## Lattice parameters a in crystals of space group I4/mmm

The values in the following table are the lattice parameters a of 8 crystals of space group I4/mmm. I obtained them from r2SCAN+rVV10 calculations carried out in the unnamed plane-wave code. Of the quantities listed, only the mean atomic mass is not a calculated value, because it is given by the formula.

```
crystal  mean atomic mass (u)  a (Å)
Sr2Sb                   99.00  5.008
Ba2HfO4                 73.88  4.151
CeC2                    54.71  3.750
LaC2                    54.31  3.936
NbAl3                   43.46  3.828
SrO2                    39.87  3.524
TiAl3                   32.20  3.819
ZrH2                    31.08  3.516
```

No crystal here exceeds the lattice parameter a of Sr2Sb, which is 5.008 Å, and none falls below that of ZrH2, which is 3.516 Å. A higher mean atomic mass mostly goes with a larger lattice parameter a in this table. Compare CeC2 and NbAl3. Although the mean atomic mass of CeC2 (54.71 u) is higher than that of NbAl3 (43.46 u), the lattice parameter a of CeC2 (3.750 Å) is smaller than that of NbAl3 (3.828 Å).